Results for crystals of space group I-4m2: formation energy and maximum atomic spin moment

With VASP 6.6.1, the formation energy and maximum atomic spin moment were computed at the PBEsol level for 9 crystals of space group I-4m2, which are collected in the following table. The column for the mean atomic mass is derived from the chemical formula of each crystal.

| crystal | mean atomic mass (u) | formation energy (eV/atom) | max. spin moment of an atom (μB) |
|---|---|---|---|
| EuNiAgP2 | 76.09 | -0.68 | 6.46 |
| DyNbS4 | 63.94 | -1.16 | 4.79 |
| MnCd2S3 | 62.66 | -0.58 | 4.01 |
| MnCuSb | 80.08 | 0.15 | 3.83 |
| ErCoCuB2 | 62.27 | -0.27 | 2.63 |
| MgCo4O5 | 34.00 | -1.07 | 2.36 |
| AlCoNiRu | 61.42 | -0.17 | 1.25 |
| Mg2VBiN4 | 45.57 | -0.33 | 1.00 |
| VGaCu4O8 | 35.92 | -1.22 | 0.42 |

Crystals with a higher mean atomic mass tend to have a larger maximum atomic spin moment as well. An exception to this tendency is MnCuSb: its mean atomic mass is higher than that of DyNbS4 (80.08 u against 63.94 u), yet its maximum atomic spin moment is smaller (3.83 μB against 4.79 μB). Among the listed crystals, the maximum atomic spin moment of EuNiAgP2 is largest and that of VGaCu4O8 is smallest, with 6.46 μB and 0.42 μB respectively.